What follows is a table of 12 crystals that contain tellurium, each given with its mean nearest-neighbour distance and longitudinal speed of sound. None of these figures was measured: they come from calculations with SevenNet-l3i5, carried out in SevenNet.

| crystal | mean nearest-neighbour distance (Å) | longitudinal speed of sound (km/s) |
|---|---|---|
| SnPb3Te3S (P4/mmm) | 3.1055 | 3.007 |
| La4Te3N2 (Pnnm) | 2.6883 | 3.620 |
| ScCuTe2 (P3m1) | 2.6660 | 3.732 |
| Cd6TeSe2S3 (Cm) | 2.6279 | 3.609 |
| ZnHgTeSe (Pmm2) | 2.6181 | 3.069 |
| MgZnTeSe (Pmm2) | 2.5921 | 3.949 |
| Bi8TeSe3O8 (C2/m) | 2.5348 | 3.445 |
| Zn4TeSe2S (P-42m) | 2.4559 | 4.093 |
| Zn4TeSeS2 (Cm) | 2.4281 | 4.220 |
| La2TeSO2 (C2/m) | 2.4271 | 4.306 |
| WTeO6 (P4mm) | 1.9062 | 7.213 |
| TeSeO6 (R-3) | 1.8525 | 6.476 |

Where the mean nearest-neighbour distance is larger, the longitudinal speed of sound is generally lower. One departure from the rule concerns La4Te3N2 and ZnHgTeSe. Although La4Te3N2 has the larger mean nearest-neighbour distance (2.6883 Å, compared with 2.6181 Å), its longitudinal speed of sound of 3.620 km/s is higher than the 3.069 km/s of ZnHgTeSe. ScCuTe2 and Bi8TeSe3O8 form another exception: ScCuTe2 has the larger mean nearest-neighbour distance (2.6660 Å against 2.5348 Å), yet its longitudinal speed of sound of 3.732 km/s is higher than the 3.445 km/s of Bi8TeSe3O8.